# Lattice parameter a and density for a set of crystals of space group P-43m that contain cadmium

We calculated the lattice parameter a and density of 10 crystals of space group P-43m that contain cadmium with PBE, using VASP 6.6.1. The results are given in the table. The column for mean atomic mass is derived from the formula alone.

\begin{tabular}{lrrr}
\hline
crystal & a (Å) & mean atomic mass (u) & density (g/cm³) \\
\hline
BeCd3Te4 & 6.372 & 107 & 5.498 \\
MgCd3S4 & 5.870 & 61 & 4.021 \\
Zn3CdS4 & 5.570 & 55 & 4.197 \\
Mg4Cd & 5.244 & 42 & 2.439 \\
Be3CdS4 & 5.155 & 33 & 3.244 \\
CdTe4 & 5.538 & 125 & 6.087 \\
BeCdS4 & 5.186 & 42 & 2.973 \\
ZnCd3O4 & 5.016 & 58 & 6.138 \\
MgCd3Se4 & 6.153 & 85 & 4.829 \\
MgCd3Te4 & 6.596 & 109 & 5.051 \\
\hline
\end{tabular}

Where the lattice parameter a is larger, the mean atomic mass is usually higher too. Compare MgCd3Se4 and CdTe4. The lattice parameter a is 6.153 Å for MgCd3Se4 and 5.538 Å for CdTe4. The mean atomic mass of MgCd3Se4, 85 u, is nevertheless lower than that of CdTe4, 125 u.